Computed minimum direct gap, electron affinity and ionisation energy for films that contain cadmium

The table below gives calculated values of the minimum direct gap, electron affinity and ionisation energy for 11 films that contain cadmium. All calculations used LAK as implemented in VASP 6.6.1. All calculations were performed on structures relaxed beforehand with PBE.

```json
[
  {"crystal": "Zn3Cd2TeSe4(100)", "crystal structure": "Imm2", "film": "4.2 Å", "minimum direct gap (eV)": 2.36, "electron affinity (eV)": 3.4, "ionisation energy (eV)": 5.8},
  {"crystal": "CdSnO3(001)", "crystal structure": "Pnma", "film": "11.1 Å", "minimum direct gap (eV)": 1.25, "electron affinity (eV)": 5.8, "ionisation energy (eV)": 6.9},
  {"crystal": "Cd4HgS5(100)", "crystal structure": "I-4m2", "film": "8.4 Å", "minimum direct gap (eV)": 1.82, "electron affinity (eV)": 4.4, "ionisation energy (eV)": 6.2},
  {"crystal": "CdSe(110)", "crystal structure": "zinc blende", "film": "6.6 Å", "minimum direct gap (eV)": 1.93, "electron affinity (eV)": 4.1, "ionisation energy (eV)": 6.0},
  {"crystal": "CdPbTeSe(11-20)", "crystal structure": "R3m", "film": "8.7 Å", "minimum direct gap (eV)": 2.20, "electron affinity (eV)": 3.2, "ionisation energy (eV)": 5.3},
  {"crystal": "MgCd4TeS4(100)", "crystal structure": "I-4m2", "film": "8.6 Å", "minimum direct gap (eV)": 1.55, "electron affinity (eV)": 3.9, "ionisation energy (eV)": 5.5},
  {"crystal": "CdHgS2(11-20)", "crystal structure": "–", "film": "8 Å, S at the surface", "minimum direct gap (eV)": 1.58, "electron affinity (eV)": 4.6, "ionisation energy (eV)": 6.2},
  {"crystal": "MgCdTe2(11-20)", "crystal structure": "R3m", "film": "7.0 Å", "minimum direct gap (eV)": 2.31, "electron affinity (eV)": 3.4, "ionisation energy (eV)": 5.7},
  {"crystal": "CdF2(111)", "crystal structure": "fluorite", "film": "19.0 Å", "minimum direct gap (eV)": 3.96, "electron affinity (eV)": 5.1, "ionisation energy (eV)": 8.8},
  {"crystal": "Cd2TeSe(11-20)", "crystal structure": "P3m1", "film": "11.3 Å", "minimum direct gap (eV)": 1.73, "electron affinity (eV)": 4.0, "ionisation energy (eV)": 5.7},
  {"crystal": "CdHgTeS(11-20)", "crystal structure": "–", "film": "8 Å, Te at the surface", "minimum direct gap (eV)": 1.05, "electron affinity (eV)": 3.9, "ionisation energy (eV)": 5.0}
]
```

There is a clear tendency for the electron affinity to be larger in crystals whose ionisation energy is higher. For Zn3Cd2TeSe4(100) and MgCd4TeS4(100), the trend does not hold: the ionisation energy is 5.8 eV for Zn3Cd2TeSe4(100) and 5.5 eV for MgCd4TeS4(100), whereas the electron affinity is 3.4 eV and 3.9 eV, respectively, so the electron affinity of Zn3Cd2TeSe4(100) is smaller.

In MgCdTe2(11-20) and CdHgTeS(11-20) we find one more exception: MgCdTe2(11-20) has the higher ionisation energy (5.7 eV vs. 5.0 eV), while its electron affinity is smaller (3.4 eV vs. 3.9 eV). The ionisation energy ranges from 5.0 eV for CdHgTeS(11-20) to 8.8 eV for CdF2(111).